Ionisation energy, electron affinity and minimum direct gap of films that contain aluminium

Below are the ionisation energy, electron affinity and minimum direct gap of 9 films that contain aluminium. Each value comes from a BLYP calculation carried out in SIESTA 5.4.2. All structures had been relaxed with PBEsol before the properties were calculated with a different method.

| crystal | crystal structure | film | ionisation energy (eV) | electron affinity (eV) | minimum direct gap (eV) |
|---|---|---|---|---|---|
| Sc3AlN4(010) | C2/m | 7.7 Å | 2.9 | 2.29 | 0.60 |
| ScAlN2(11-20) | R-3m | 4.5 Å | 3.1 | 2.94 | 0.29 |
| Sc2AlInN4(010) | Cm | 7.8 Å | 3.5 | 3.01 | 0.51 |
| Al4C3(11-20) | R-3m | 5.0 Å | 4.2 | 3.87 | 0.47 |
| GaAlAs2(11-20) | R3m | 4.0 Å | 5.1 | 3.23 | 2.00 |
| Al3As2P(100) | I-4m2 | 7.9 Å | 5.1 | 3.72 | 1.80 |
| YAlO3(11-20) | – | 8 Å, O at the surface | 6.2 | 2.01 | 4.17 |
| Y3Al3Se2O7(11-20) | – | 8 Å, Se at the surface | 6.7 | 4.07 | 2.69 |
| Y3Al3S2O7(11-20) | – | 8 Å, S at the surface | 7.0 | 3.93 | 3.22 |

- Crystals with a larger minimum direct gap tend to have a higher ionisation energy as well.
- Not every pair fits, however. Compared with Al4C3(11-20), Sc3AlN4(010) has the larger minimum direct gap, 0.60 eV against 0.47 eV, and still its ionisation energy of 2.9 eV is lower than the 4.2 eV of Al4C3(11-20).
- Among these crystals, ScAlN2(11-20) has the smallest minimum direct gap, 0.29 eV, and YAlO3(11-20) the largest, 4.17 eV.
- If we separate the 3 crystals that contain oxygen from the rest, their mean minimum direct gap is 3.36 eV, compared with 0.94 eV for the rest.